### Poisson's ratio and volume per atom of crystals of the Cu3Au type

The table below lists 14 crystals of the Cu3Au type. For each crystal it gives the Poisson's ratio and volume per atom. All values were calculated with PET-OMat-S in UPET.

```json
[
  {"crystal": "AgAu3", "Poisson's ratio": 0.43, "volume per atom (Å³)": 17.88},
  {"crystal": "Ag3Pt", "Poisson's ratio": 0.37, "volume per atom (Å³)": 17.03},
  {"crystal": "CoAu3", "Poisson's ratio": 0.43, "volume per atom (Å³)": 16.54},
  {"crystal": "CoAg3", "Poisson's ratio": 0.38, "volume per atom (Å³)": 16.40},
  {"crystal": "AuPd3", "Poisson's ratio": 0.39, "volume per atom (Å³)": 15.92},
  {"crystal": "AgMo3", "Poisson's ratio": 0.32, "volume per atom (Å³)": 15.90},
  {"crystal": "TaPd3", "Poisson's ratio": 0.41, "volume per atom (Å³)": 15.69},
  {"crystal": "MgPd3", "Poisson's ratio": 0.39, "volume per atom (Å³)": 15.62},
  {"crystal": "AgRh3", "Poisson's ratio": 0.32, "volume per atom (Å³)": 14.87},
  {"crystal": "CuPd3", "Poisson's ratio": 0.37, "volume per atom (Å³)": 14.50},
  {"crystal": "NiPd3", "Poisson's ratio": 0.35, "volume per atom (Å³)": 14.28},
  {"crystal": "CoIr3", "Poisson's ratio": 0.24, "volume per atom (Å³)": 13.65},
  {"crystal": "Fe3Ge", "Poisson's ratio": 0.31, "volume per atom (Å³)": 11.99},
  {"crystal": "CoCu3", "Poisson's ratio": 0.34, "volume per atom (Å³)": 11.63}
]
```

Follow the Poisson's ratio along CoCu3 0.34, CoAg3 0.38, CoAu3 0.43. It increases each time the changing element moves one row down its group. A pattern appears when we sort by volume per atom. As the volume per atom becomes larger, the Poisson's ratio mostly becomes higher. Some crystals may break the pattern. Take Ag3Pt and TaPd3 as a counterexample. Their volume per atom values are 17.03 Å³ and 15.69 Å³. Their Poisson's ratio values are 0.37 and 0.41. So Ag3Pt has the larger volume per atom, but its Poisson's ratio is lower. The same kind of exception appears with AgMo3 and CuPd3. With 15.90 Å³, AgMo3 has the larger volume per atom of the two, since CuPd3 has 14.50 Å³. Its Poisson's ratio, however, is lower. It is 0.32 for AgMo3 and 0.37 for CuPd3.